Calculation results for crystals of space group R-3c, band gaps

This table holds calculated band gaps for 9 crystals of space group R-3c. The method was PBEsol, run in Quantum ESPRESSO. All structures had first been relaxed with PBE. The mean atomic mass is not a calculated result. It follows from the formula.

```
crystal,band gap (eV),mean atomic mass (u)
AlF3,7.50,21.0
BaMgC2O6,4.46,28.2
Ti2O3,0.00,28.7
LiNbO3,2.47,29.6
AlInO3,1.91,38.0
ScInO3,1.81,41.6
AgSbO3,0.00,55.5
TaAgO3,1.85,67.4
Hf3O,0.00,137.9
```

Compare BaMgC2O6 and Ti2O3. Their mean atomic mass is close, at 28.2 u and 28.7 u. Their band gap is far apart, at 4.46 eV and 0.00 eV. The band gap tends to fall as the mean atomic mass rises. It is mostly smaller where the mean atomic mass is higher. TaAgO3 and Ti2O3 break the tendency. With 67.4 u, the mean atomic mass of TaAgO3 is higher than the 28.7 u of Ti2O3. Its band gap, 1.85 eV, is larger than the 0.00 eV of Ti2O3.